## The electron affinity, minimum direct gap and ionisation energy of films with (110) faces

Here we report calculated electron affinity, minimum direct gap and ionisation energy for 10 films with (110) faces. All values come from PBE calculations run in CP2K. Before the calculations reported here, each structure was relaxed with PBEsol.

| crystal | crystal structure | film | electron affinity (eV) | minimum direct gap (eV) | ionisation energy (eV) |
|---|---|---|---|---|---|
| Mg3ZnO4(110) | P4/mmm | 4.2 Å | 2.60 | 2.8 | 4.9 |
| YScInN3(110) | I4mm | 4.7 Å | 2.91 | 0.6 | 3.6 |
| NaCl(110) | rock salt | 7.9 Å | 2.03 | 4.3 | 6.3 |
| In5Sb2As3(110) | – | 11 Å, Sb at the surface | 4.00 | 0.4 | 4.4 |
| NaI(110) | rock salt | 6.8 Å | 2.43 | 3.0 | 5.4 |
| Pb4TeSe2S(110) | P4mm | 9.2 Å | 3.87 | 0.5 | 4.4 |
| TiO2(110) | I4_1/amd | 4.0 Å | 4.09 | 1.9 | 6.0 |
| YSc4GaN6(110) | – | 9 Å, Ga at the surface | 4.00 | 0.4 | 4.4 |
| AlN(110) | zinc blende | 10.8 Å | 3.03 | 2.7 | 5.6 |
| SiS2(110) | I-42d | 13.6 Å | 4.28 | 2.5 | 6.7 |

Crystals with a larger electron affinity tend to have a smaller minimum direct gap, though not necessarily without exceptions. The trend does not hold for SiS2(110) and Pb4TeSe2S(110). Although the electron affinity of SiS2(110) is larger (4.28 eV versus 3.87 eV), its minimum direct gap (2.5 eV) is larger than that of Pb4TeSe2S(110) (0.5 eV).